Crystals of space group P4/mmm that contain platinum: maximum zone-centre phonon frequency without LO shift and transverse speed of sound

In this experiment 14 crystals of space group P4/mmm that contain platinum were calculated with PET-OMat-S in UPET, and their maximum zone-centre phonon frequency without LO shift and transverse speed of sound are set out below. Mean atomic masses were obtained from the formulae rather than computed.

```
crystal      max. phonon at Γ, no LO shift (cm⁻¹)  mean atomic mass (u)  transverse speed of sound (km/s)
Al6Co3PtRu2                                 377.4                 61.33                               3.3
MgNbPt2                                     297.8                126.84                               2.6
CoNi6Pt                                     269.8                 75.77                               2.9
Fe5Ni2Pt3                                   268.0                 98.19                               2.8
MnNi6Pt5                                    254.5                115.21                               2.3
NiCu6Pt                                     247.8                 79.38                               2.3
Ni3PtMo4                                    221.0                 94.37                               2.9
Zr2NiPt                                     214.8                109.06                               1.2
NiPt2Os                                     201.3                159.77                               2.4
PdPt                                        200.0                150.75                               1.7
ZnPt                                        189.0                130.23                               2.1
LuGa2Pt                                     185.8                127.37                               1.7
NiPt2Re                                     183.1                158.77                               2.1
Ag2PtIr                                     173.5                150.76                               1.6
```

The highest maximum zone-centre phonon frequency without LO shift belongs to Al6Co3PtRu2 (377.4 cm⁻¹) and the lowest to Ag2PtIr (173.5 cm⁻¹). The maximum zone-centre phonon frequency without LO shift and the transverse speed of sound broadly go together: crystals whose maximum zone-centre phonon frequency without LO shift is higher mostly have a higher transverse speed of sound. The tendency fails for Zr2NiPt relative to NiPt2Re: the maximum zone-centre phonon frequency without LO shift is higher for Zr2NiPt (214.8 cm⁻¹, as against 183.1 cm⁻¹), whereas the transverse speed of sound is lower (1.2 km/s, as against 2.1 km/s).